Minimum direct gaps calculated for crystals that contain tellurium

For 9 crystals that contain tellurium, the minimum direct gaps were calculated with PBE using FLEUR, and the results are collected in the table. All structures used here had first been relaxed with LDA. The column for mean atomic mass was filled in from the formulas, not from the calculations.

| crystal | minimum direct gap (eV) | mean atomic mass (u) |
|---|---|---|
| Cs2TeCl6 (Fm-3m) | 2.7 | 67.35 |
| MgTe (wurtzite) | 2.6 | 75.95 |
| Rb2Te (P6_3/mmc) | 1.7 | 99.51 |
| YBiTeO2 (I4mm) | 1.7 | 91.50 |
| Rb2PdTe2 (Immm) | 1.3 | 106.51 |
| Zn5CdTe6 (P3m1) | 1.2 | 100.41 |
| CdTe (wurtzite) | 0.9 | 120.00 |
| Ge2TeS (Cm) | 0.4 | 76.23 |
| ZnCdHgTe3 (Imm2) | 0.4 | 126.86 |

On the whole, the minimum direct gap was smaller where the mean atomic mass was higher, although the tendency was not strict. Rb2PdTe2 did not follow this tendency. Its mean atomic mass was higher than that of Ge2TeS (106.51 u against 76.23 u), yet its minimum direct gap was larger, at 1.3 eV against 0.4 eV. Averaged over the 3 crystals that contain cadmium, the minimum direct gap was 0.8 eV. For the other crystals, the mean was 1.7 eV.